## Calculated minimum direct gaps of crystals of space group Cm

The table lists the minimum direct gaps of 7 crystals of space group Cm, which we calculate with r2SCAN in GPAW. The calculations start from structures relaxed with r2SCAN+D3(BJ). The calculations do not produce the mean atomic mass, which follows from the chemical formula.

<table>
<tr><th>crystal</th><th>mean atomic mass (u)</th><th>minimum direct gap (eV)</th></tr>
<tr><td>AlGaBN3</td><td>24.9</td><td>2.882</td></tr>
<tr><td>AlGa3B2N6</td><td>28.5</td><td>1.961</td></tr>
<tr><td>Al8Te2Se3S3</td><td>50.3</td><td>1.577</td></tr>
<tr><td>Mo2SeS3</td><td>61.2</td><td>1.566</td></tr>
<tr><td>Ga4Se3S</td><td>68.5</td><td>1.616</td></tr>
<tr><td>Ga2In2Se3S</td><td>79.8</td><td>1.093</td></tr>
<tr><td>In4Te2SeS</td><td>103.2</td><td>0.561</td></tr>
</table>

The data show a broad trend in which the minimum direct gap is smaller where the mean atomic mass is higher. Ga4Se3S departs from this trend: its mean atomic mass is higher than that of Al8Te2Se3S3 (68.5 u against 50.3 u), yet its minimum direct gap is larger (1.616 eV against 1.577 eV).

The minimum direct gap ranges from 0.561 eV for In4Te2SeS to 2.882 eV for AlGaBN3. Averaged over the 3 crystals that contain aluminium, the minimum direct gap is 2.140 eV, compared with 1.209 eV for the rest.